For 10 crystals that contain nitrogen we calculated the mean nearest-neighbour distance and density with PBE, running VASP 6.6.1, and the results are summarised below.

```
crystal,mean nearest-neighbour distance (Å),density (g/cm³)
Ta5NbC2N4 (Cm),2.10,12.66
ZrHf3TiN5 (Imm2),2.23,10.84
Hf4Ti2C3N3 (Pm),2.21,10.72
Hf3Pb3N8 (Imm2),2.18,10.26
Nb3MoN4 (P-6m2),2.22,8.32
In3BN4 (Cmc2_1),1.87,6.71
RbHfCuN2 (P-4m2),2.30,6.26
Sc2SeN (P4/mmm),2.53,4.68
Al2GaB2N5 (R3m),1.71,3.97
AlGaPN (P3m1),2.07,3.74
```

At the top end, Ta5NbC2N4 reaches a density of 12.66 g/cm³, and at the bottom end AlGaPN has 3.74 g/cm³. In this table there is no clear relation between mean nearest-neighbour distance and density.

Splitting the table, the 4 crystals that contain hafnium give a mean density of 9.52 g/cm³, the remainder 6.68 g/cm³. Although their mean nearest-neighbour distances are close, at 2.10 Å for Ta5NbC2N4 and 2.07 Å for AlGaPN, the densities differ clearly: 12.66 g/cm³ against 3.74 g/cm³.